Calculations with r2SCAN in VASP 6.6.1 give the degree of spin polarisation near the Fermi level and maximum atomic spin moment of the 18 crystals that contain lead listed here. The calculations start from structures that had already been relaxed with PBEsol. Unlike the other columns, the mean atomic mass is not calculated but taken from the formula of each crystal.

```
crystal            structure  degree of spin polarisation (%)  mean atomic mass (u)  max. spin moment of an atom (μB)
FePb2                 rutile                               31                   157                             2.315
Gd2Pd2Pb              P4/mbm                               24                   147                             6.850
MnPb                   P2_13                               42                   131                             3.799
FeGePb                  Ima2                                6                   112                             2.422
CoPb3S4                 Cmmm                               68                   101                             2.390
MnCo3Sn3Pb                R3                               34                    99                             3.427
TiSnPbC                 P3m1                               45                    96                             1.638
CdFePb2O4               Pmmm                                8                    81                             3.327
HfRuPb2O6               I4mm                              100                    79                             1.426
RuSnPb2O6               I4/m                               99                    73                             1.429
RuSnPb2O6               C2/m                              100                    73                             1.419
MoPbS4                  Cmmm                               24                    72                             0.782
RuPbO3      cubic perovskite                               48                    71                             1.517
ZrRuPb2O6             P4/mmm                               91                    70                             1.434
ZrRuPb2O6               I4/m                              100                    70                             1.458
RuGePb2O6               I4/m                               99                    68                             1.369
TiRuPb2O6               I4/m                              100                    66                             1.439
V2SnPbO6               Fm-3m                              100                    52                             1.062
```

Although their mean atomic mass is almost identical, at 71 u for RuPbO3 and 70 u for ZrRuPb2O6 (I4/m), the two differ clearly in degree of spin polarisation near the Fermi level, with 48 % and 100 %. On the whole, the crystals whose mean atomic mass is higher are those whose degree of spin polarisation near the Fermi level is lower. One counterexample is CoPb3S4, whose mean atomic mass of 101 u is higher than that of MoPbS4 (72 u), although its degree of spin polarisation near the Fermi level, 68 %, is higher than the 24 % of MoPbS4. Of the crystals listed, 3 contain iron. Their mean degree of spin polarisation near the Fermi level is 15 %, while that of the others is 72 %.